### Crystals of two elements and their calculated density of states near the Fermi level and Fermi velocity

The table summarizes the density of states near the Fermi level and Fermi velocity computed for 8 crystals of two elements, using the PBEsol method as implemented in FLEUR MaX-R8.1. The geometries used here were obtained from an earlier relaxation with r2SCAN. Unlike the other quantities, the mean atomic mass is fixed by the chemical formula and requires no calculation.

\begin{tabular}{lrrr}
\hline
crystal & DOS within 0.2 eV of the Fermi level (states/eV per atom) & mean atomic mass (u) & mean Fermi velocity (×10⁵ m/s) \\
\hline
GaSb (I-4m2) & 0.39 & 95.74 & 11.9 \\
GaNi (CsCl type) & 0.43 & 64.21 & 7.3 \\
PtSb (NiAs type) & 0.46 & 158.42 & 7.9 \\
NiBi (NiAs type) & 0.65 & 133.84 & 6.2 \\
CoP (WC type) & 0.73 & 44.95 & 3.9 \\
La3Sn (Cu3Au type) & 1.42 & 133.86 & 3.1 \\
TiMo (CsCl type) & 1.76 & 71.91 & 4.1 \\
PdPt (P4/mmm) & 1.91 & 150.75 & 3.3 \\
\hline
\end{tabular}

The upper end of the Fermi velocity range is occupied by GaSb (11.9 ×10⁵ m/s) and the lower end by La3Sn (3.1 ×10⁵ m/s). In most cases, the Fermi velocity is lower where the density of states near the Fermi level is higher. One counterexample is found in PtSb, whose density of states near the Fermi level is higher than that of GaNi (0.46 states/eV per atom against 0.43 states/eV per atom) while its Fermi velocity is higher (7.9 ×10⁵ m/s against 7.3 ×10⁵ m/s).